The table lists densities of states near the Fermi level for 15 crystals of three elements, calculated with BLYP in SIESTA 5.4.2. Structures were relaxed beforehand with r2SCAN. Atomic masses were taken from the formulas. They are not calculation output.

```
crystal   structure  mean atomic mass (u)  DOS within 0.2 eV of the Fermi level (states/eV per atom)
TiWSi2       Pmc2_1                 71.97                                                       0.72
Pd2SiGe      Pmc2_1                 78.39                                                       0.24
GaAgRe2      P4/mmm                137.50                                                       0.89
Hf4CN3       I4/mmm                 96.00                                                       0.25
Mo6BC3         Amm2                 62.25                                                       0.57
Ta2W2Mo3       C2/m                145.35                                                       0.47
YAgSn        P6_3mc                105.16                                                       0.17
V6BC3          Amm2                 35.25                                                       0.52
TiAlRh2      P4/mmm                 70.17                                                       0.74
Si6GeC          R3m                 31.64                                                       0.04
Al6CuPt      P4/mmm                 52.56                                                       0.35
TiNbO4        I-4m2                 34.13                                                       0.62
B2SbN           R3m                 39.35                                                       0.19
In2AsN          R3m                 79.64                                                       0.18
TiAlRu2      P4/mmm                 69.25                                                       0.59
```

Density of states near the Fermi level ranges from 0.04 states/eV per atom for Si6GeC to 0.89 states/eV per atom for GaAgRe2. In this set, mean atomic mass does not follow density of states near the Fermi level in any clear way. Mean density of states near the Fermi level: 0.67 states/eV per atom for the 4 crystals that contain titanium, 0.35 states/eV per atom for the rest.